# Calculated density of states near the Fermi level and work function of films that contain carbon

Listed here are the density of states near the Fermi level and work function of 9 films that contain carbon, as obtained from PBE calculations run in SIESTA. The calculations used structures that had first been relaxed with PBEsol.

```
crystal	crystal structure	film	DOS within 0.2 eV of the Fermi level (states/eV per atom)	work function (eV)
NbVCN(11-20)	P3m1	5.8 Å	0.76	3.58
Y2CO(10-10)	R-3m	5.0 Å	0.36	2.71
TiC(110)	rock salt	6.1 Å	0.23	3.36
LaC2(100)	I4/mmm	9.7 Å	0.33	2.71
Mo2C(001)	Pbcn	7.8 Å	0.76	3.23
Ti4HgPbC2(11-20)	P-6m2	7.8 Å	0.77	3.06
Ta2NbC3(100)	C2/m	20.0 Å	0.28	3.40
La2CCl(11-20)	R-3m	7.6 Å	0.71	1.44
Zr2CN(11-20)	R-3m	9.8 Å	0.39	2.73
```

Knowing the density of states near the Fermi level of a crystal in this table tells little about its work function. The largest work function in the table belongs to NbVCN(11-20), at 3.58 eV. The smallest belongs to La2CCl(11-20), at 1.44 eV.